The 13 crystals of two elements in the table were treated with PBEsol+D3(BJ) in Quantum ESPRESSO 7.5, and their mean nearest-neighbour distance and minimum direct gap are given as calculated. The mean atomic mass is independent of the calculations, being determined by the formula.

```
crystal,mean atomic mass (u),mean nearest-neighbour distance (Å),minimum direct gap (eV)
NaH (P6_3/mmc),12,2.23,3.92
BN (zinc blende),12,1.56,8.85
N2O (Pnma),15,1.15,5.95
SiO2 (rutile),20,1.76,5.57
P3N5 (Imm2),20,1.66,3.11
AlN (wurtzite),20,1.88,4.22
CaC2 (I4/mmm),21,1.68,2.05
CaF2 (fluorite),26,2.33,7.63
AlP (zinc blende),29,2.35,3.33
GaP (zinc blende),50,2.34,2.00
AgH (wurtzite),54,1.89,1.88
CuBr (zinc blende),72,2.39,0.48
Ag2Se (Pn-3m),98,2.39,1.51
```

Ordered by mean atomic mass, the crystals fall roughly into the reverse order of minimum direct gap. The trend does not hold for CaF2 relative to NaH. The mean atomic mass is higher for CaF2 (26 u) than for NaH (12 u), while the minimum direct gap is larger for CaF2 (7.63 eV) than for NaH (3.92 eV). Another counterexample concerns AlP and CaC2. Although AlP has the higher mean atomic mass of the two (29 u versus 21 u), its minimum direct gap is larger (3.33 eV versus 2.05 eV). BN has the largest minimum direct gap in the table, at 8.85 eV, and CuBr the smallest, at 0.48 eV. Crystals that contain nitrogen, 4 in number, average 5.53 eV in minimum direct gap, while the remainder average 3.15 eV.